## Defect formation energy and outward shift of the neighbours of carbon vacancies

Below, 10 carbon vacancies are compared by their defect formation energy and outward shift of the neighbours. Every entry is a calculated result, obtained with PET-OMat-S in UPET.

| crystal | crystal structure | defect | defect formation energy (eV) | mean outward shift of neighbours (Å) |
|---|---|---|---|---|
| TaNbVC3 | C2/m | C vacancy (next to 2 Nb, 1 Ta and 3 V), cell of 23 atoms | -0.3 | 0.09 |
| Al4C3 | R-3m | C vacancy (5-fold site), cell of 27 atoms | 2.0 | 0.02 |
| GeSiC2 | P-4m2 | C vacancy (next to 4 Si), cell of 31 atoms | 3.7 | 0.03 |
| AlInTeC | R3m | C vacancy, cell of 27 atoms | -0.5 | -0.50 |
| Zr4WC5 | R-3m | C vacancy (site 1 of 3), cell of 29 atoms | 0.9 | 0.09 |
| Si3Ge3C2 | P3m1 | C vacancy (next to 1 Ge and 3 Si), cell of 31 atoms | -1.9 | -0.28 |
| Ta2NbC3 | P-3m1 | C vacancy (next to 6 Ta), cell of 23 atoms | 0.3 | 0.05 |
| Al2TeC | R3m | C vacancy, cell of 27 atoms | 0.7 | 0.20 |
| Si2GeC3 | P3m1 | C vacancy (next to 1 Ge and 3 Si), cell of 23 atoms | 3.3 | 0.02 |
| TiTa2Nb2C5 | Cm | C vacancy (site 4 of 5), cell of 29 atoms | 0.2 | 0.07 |

The defect formation energy ranges from -1.9 eV for the C vacancy in Si3Ge3C2 to 3.7 eV for the C vacancy in GeSiC2. The defect formation energy does not follow the outward shift of the neighbours in any evident way.